### Crystals of four elements and their computed density and minimum optical phonon frequency

The table lists density and minimum optical phonon frequency for 8 crystals of four elements. All values were calculated with WC in SIESTA 5.4.2.

| crystal | structure | density (g/cm³) | min. optical phonon at Γ (cm⁻¹) |
|---|---|---|---|
| Cs2LiInCl6 | Fm-3m | 3.66 | 48.47 |
| Cu2ZnSnS4 | I-4 | 4.62 | 76.54 |
| Li2HgSiSe4 | I-42m | 4.92 | 31.37 |
| NaGa2AgTe4 | I-4 | 5.02 | 22.00 |
| MgHgSn2As4 | I-4 | 5.55 | 35.05 |
| In2AgAsSe2 | I-4m2 | 5.58 | 27.93 |
| Cu2HgSiSe4 | I-42m | 6.26 | 29.12 |
| Sr2NbPbO6 | P4/mmm | 6.38 | -201.39 |

The density and the minimum optical phonon frequency tend to move in opposite directions. One exception involves Cu2HgSiSe4 and NaGa2AgTe4. Of the two, Cu2HgSiSe4 has the higher density, 6.26 g/cm³ to 5.02 g/cm³. Its minimum optical phonon frequency, at 29.12 cm⁻¹, is higher than the 22.00 cm⁻¹ of NaGa2AgTe4. For the minimum optical phonon frequency, Sr2NbPbO6 marks the low end of the table and Cu2ZnSnS4 the high end.

Negative frequencies in the phonon table stand for imaginary frequencies. An imaginary frequency means the structure is not stable in this form.